# Calculated band gaps of crystals of three elements

Calculations with B3LYP in VASP 6.6.1 gave the band gaps shown here. The set covers 10 crystals of three elements. Geometry relaxation was done separately, using PBEsol. The column of mean atomic mass needs no calculation. The formula fixes it.

```
crystal   structure  mean atomic mass (u)  band gap (eV)
RbBaI3         Pnma                120.70            5.0
GaAlSb2       P-4m2                 85.06            1.5
AlGa2As3       Imm2                 65.20            2.0
CsZnCl3        R-3m                 60.93            4.9
CrMoO6         P4cc                 30.49            1.1
GaAl3N4       P-4m2                 25.84            5.2
TiSi2O6        C222                 22.23            6.2
CaCO3          R-3c                 20.02            7.3
YH3O3          P6_3                 19.99            6.3
AlHO2        Pmn2_1                 15.00            8.5
```

Of all entries, AlHO2 shows the largest band gap, 8.5 eV. At the other end is CrMoO6, with 1.1 eV. A higher mean atomic mass usually goes with a smaller band gap in this table. The trend fails for RbBaI3 against CrMoO6. Mean atomic mass: 120.70 u and 30.49 u. Band gap: 5.0 eV and 1.1 eV. The band gap of RbBaI3 is larger despite the higher mean atomic mass.